Below are formation energy and Young's modulus for 10 crystals of four elements. The values come from MACE-MPA-0+D3(BJ) calculations run in MACE 0.3.16. Mean atomic mass is a property of the formula, not a result of these runs.

| crystal | formation energy (eV/atom) | Young's modulus (GPa) | mean atomic mass (u) |
|---|---|---|---|
| ScZn3InO6 (R3m) | -2.025 | 121.39 | 41 |
| Y2TaNbO8 (P2) | -3.398 | 170.28 | 48 |
| CaTi3Pb2O9 (P4mm) | -2.786 | 111.08 | 49 |
| Al5InAs5P (Cm) | -0.400 | 90.60 | 55 |
| La4ScIn3O12 (P-1) | -3.025 | 170.10 | 57 |
| TaNbAg2O6 (R-3) | -2.050 | 183.46 | 59 |
| Ba2GdSbO6 (Fm-3m) | -2.913 | 186.71 | 65 |
| Hg4TeSO8 (P2) | -0.920 | 30.86 | 78 |
| Cs2ScCoBr6 (P-3m1) | -1.699 | 18.58 | 85 |
| As4Te4SeS (P2/m) | -0.056 | 22.20 | 92 |

186.71 GPa for Ba2GdSbO6 is the highest Young's modulus listed. The lowest is 18.58 GPa, for Cs2ScCoBr6. Mostly, the Young's modulus is lower in crystals whose formation energy is higher. The tendency does not always hold. For Al5InAs5P, the formation energy is higher than for Cs2ScCoBr6 (-0.400 eV/atom against -1.699 eV/atom), and still its Young's modulus is higher (90.60 GPa against 18.58 GPa). Averaged over the 7 crystals that contain oxygen, the Young's modulus comes to 139.13 GPa. Over the others it comes to 43.79 GPa.